Survey of crystals that contain aluminium: density, mean nearest-neighbour distance, minimum optical phonon frequency and lattice thermal conductivity at 300 K

This table gives calculated density, mean nearest-neighbour distance, minimum optical phonon frequency and lattice thermal conductivity at 300 K for 8 crystals that contain aluminium. The method is PET-MAD-S 1.6+D3(BJ), and the program is UPET 0.3.1.

| crystal | density (g/cm³) | mean nearest-neighbour distance (Å) | min. optical phonon at Γ (cm⁻¹) | lattice thermal conductivity at 300 K (W/(m K)) |
|---|---|---|---|---|
| AlGa4N5 (R3m) | 5.630 | 1.92 | 91.97 | 134.22 |
| AlGa2Sb3 (Imm2) | 5.138 | 2.65 | 57.40 | 39.76 |
| AlGa4As5 (R3m) | 5.029 | 2.44 | 44.14 | 31.77 |
| AlInAs2 (P-4m2) | 4.817 | 2.50 | 74.82 | 24.85 |
| Al2O3 (R-3c) | 4.013 | 1.85 | 308.28 | 34.92 |
| AlGa4P5 (R3m) | 3.828 | 2.35 | 56.42 | 56.20 |
| AlF3 (R-3c) | 3.320 | 1.80 | 138.39 | 20.41 |
| AlBP2 (P3m1) | 2.636 | 2.08 | 137.75 | 68.97 |

The minimum optical phonon frequency ranges from 44.14 cm⁻¹ for AlGa4As5 to 308.28 cm⁻¹ for Al2O3. As a rule, though not without exceptions, a larger mean nearest-neighbour distance goes with a lower minimum optical phonon frequency in this table. Compare AlGa2Sb3 with AlGa4As5: a larger mean nearest-neighbour distance for AlGa2Sb3 (2.65 Å against 2.44 Å) comes with a higher minimum optical phonon frequency (57.40 cm⁻¹ against 44.14 cm⁻¹). Among the 4 crystals that contain gallium, the mean minimum optical phonon frequency is 62.48 cm⁻¹. The other crystals give a mean of 164.81 cm⁻¹. Changing one element down its group gives the series AlGa4N5 91.97 cm⁻¹, AlGa4P5 56.42 cm⁻¹, AlGa4As5 44.14 cm⁻¹, in which the minimum optical phonon frequency falls at each step.